The table below lists the density, formation energy and mean nearest-neighbour distance of 9 crystals that contain tantalum, as I calculated them with PBEsol in VASP. I did not calculate the mean atomic mass. It follows directly from the formula of each crystal.

| crystal | density (g/cm³) | mean atomic mass (u) | formation energy (eV/atom) | mean nearest-neighbour distance (Å) |
|---|---|---|---|---|
| Ta7Ni6 (R-3m) | 14.712 | 124.52 | -0.28 | 2.5469 |
| TaNb (P4/mmm) | 12.949 | 136.93 | -0.01 | 2.8340 |
| TiTaCu6 (Pmm2) | 9.986 | 76.26 | -0.01 | 2.5179 |
| Ta2Nb2AsP3 (Cm) | 9.343 | 89.44 | -0.96 | 2.5250 |
| TaNbAs4 (P2/m) | 8.965 | 95.59 | -0.56 | 2.5952 |
| TaInO4 (P-4m2) | 8.928 | 59.96 | -2.33 | 2.0260 |
| ZrTaSi2 (Pm) | 8.479 | 82.09 | -0.74 | 2.5329 |
| TiTaSi (half-Heusler) | 7.584 | 85.63 | 0.66 | 2.6336 |
| KNaTaNbO6 (R3m) | 5.724 | 43.19 | -2.67 | 2.0858 |

The density of Ta7Ni6, 14.712 g/cm³, is the highest in the table, and that of KNaTaNbO6, 5.724 g/cm³, is the lowest. In most pairs of crystals, the one with the higher mean atomic mass also has the higher density. I note TaNbAs4 and TiTaCu6 as one departure from the rule. The mean atomic mass of TaNbAs4 (95.59 u) is higher than that of TiTaCu6 (76.26 u), and still its density, 8.965 g/cm³, is lower than 9.986 g/cm³. The lower density of TaNbAs4 comes from the larger volume per atom: 17.706 Å³ for TaNbAs4 against 12.681 Å³ for TiTaCu6. This more than makes up for the heavier atoms of TaNbAs4. I find another exception in TiTaSi versus TaInO4. The mean atomic mass is higher for TiTaSi, 85.63 u against 59.96 u, but the density of TiTaSi (7.584 g/cm³) is lower than that of TaInO4 (8.928 g/cm³). The volume per atom explains the result. For TiTaSi it is 18.749 Å³, for TaInO4 only 11.152 Å³, and this outweighs the heavier atoms of TiTaSi, so TiTaSi is the less dense of the two.